**Crystals that contain tungsten compared by mean nearest-neighbour distance, density and formation energy**

Using UPET at the PET-MAD-S 1.6 level, we have calculated the mean nearest-neighbour distance, density and formation energy of 11 crystals that contain tungsten, and the table below sets them side by side.

```json
[
  {"crystal": "Ta3WMo4N4 (P4mm)", "mean nearest-neighbour distance (Å)": 2.182, "density (g/cm³)": 13.2, "formation energy (eV/atom)": -0.71},
  {"crystal": "Ti2TaWN2 (P4mm)", "mean nearest-neighbour distance (Å)": 2.172, "density (g/cm³)": 11.0, "formation energy (eV/atom)": -0.62},
  {"crystal": "Ta3WC2 (P-3m1)", "mean nearest-neighbour distance (Å)": 2.166, "density (g/cm³)": 15.5, "formation energy (eV/atom)": -0.56},
  {"crystal": "W2MoSi6 (C222)", "mean nearest-neighbour distance (Å)": 2.558, "density (g/cm³)": 8.8, "formation energy (eV/atom)": -0.30},
  {"crystal": "WMoSi3Ge (Cm)", "mean nearest-neighbour distance (Å)": 2.590, "density (g/cm³)": 8.8, "formation energy (eV/atom)": -0.27},
  {"crystal": "TiWSi2Ge2 (F222)", "mean nearest-neighbour distance (Å)": 2.555, "density (g/cm³)": 8.3, "formation energy (eV/atom)": -0.25},
  {"crystal": "W2MoN3 (R3)", "mean nearest-neighbour distance (Å)": 1.974, "density (g/cm³)": 11.8, "formation energy (eV/atom)": -0.19},
  {"crystal": "V3W5 (Im-3m)", "mean nearest-neighbour distance (Å)": 2.690, "density (g/cm³)": 14.8, "formation energy (eV/atom)": -0.12},
  {"crystal": "TaWMo2 (P2/m)", "mean nearest-neighbour distance (Å)": 2.751, "density (g/cm³)": 14.2, "formation energy (eV/atom)": -0.07},
  {"crystal": "V2WGe6 (C222)", "mean nearest-neighbour distance (Å)": 2.586, "density (g/cm³)": 9.2, "formation energy (eV/atom)": -0.04},
  {"crystal": "W4Mo (C2/m)", "mean nearest-neighbour distance (Å)": 2.738, "density (g/cm³)": 17.4, "formation energy (eV/atom)": 0.00}
]
```

In the table, TaWMo2 has the largest mean nearest-neighbour distance and W2MoN3 the smallest, with values of 2.751 Å and 1.974 Å respectively. On the whole, crystals with a higher formation energy also tend to have a larger mean nearest-neighbour distance, although the trend is not without exceptions. The tendency does not hold for W2MoN3 and Ta3WMo4N4. With a higher formation energy (−0.19 eV/atom against −0.71 eV/atom), W2MoN3 still has a smaller mean nearest-neighbour distance (1.974 Å against 2.182 Å).